## Table of density, band gap and mean nearest-neighbour distance for crystals of space group Amm2

This table contains 6 crystals of space group Amm2 together with their density, band gap and mean nearest-neighbour distance, each calculated with BEEF-vdW as implemented in VASP.

| crystal | density (g/cm³) | band gap (eV) | mean nearest-neighbour distance (Å) |
|---|---|---|---|
| Al3InN4 | 4.371 | 1.91 | 1.9346 |
| TaNbN2 | 11.616 | 0.00 | 2.2104 |
| Al3InP4 | 2.994 | 1.62 | 2.4023 |
| Al3InAs4 | 4.087 | 0.97 | 2.5080 |
| Al3InSb4 | 4.419 | 0.63 | 2.7257 |
| PtWMo2 | 15.011 | 0.00 | 2.8037 |

For most pairs of crystals in the table, the one with the larger band gap has the lower density. One deviation concerns Al3InN4 and Al3InP4: with 1.91 eV against 1.62 eV, Al3InN4 has the larger band gap, yet its density, 4.371 g/cm³, is higher than the 2.994 g/cm³ of Al3InP4.